### Formation energy and Poisson's ratio for a set of crystals with the rock-salt structure

The following table contains the formation energy and Poisson's ratio of 7 crystals with the rock-salt structure. All values are calculated, using optB88-vdW in CP2K.

```
crystal  formation energy (eV/atom)  Poisson's ratio
PdTe                        -0.1897            0.376
HfN                         -2.0986            0.263
ZrN                         -2.0243            0.259
GeS                         -0.4257            0.197
InN                          0.1388            0.245
TaAs                         0.0588            0.360
TiN                         -2.0293            0.228
```

PdTe shows the highest Poisson's ratio, 0.376, whereas GeS shows the lowest, 0.197. Within this set, the Poisson's ratio shows no evident dependence on the formation energy. Averaged over the 4 crystals that contain nitrogen, the Poisson's ratio is 0.249. For the others the average is 0.311. For TiN 0.228, ZrN 0.259, HfN 0.263, which differ only by one element taken down its group, the Poisson's ratio rises from each member to the next.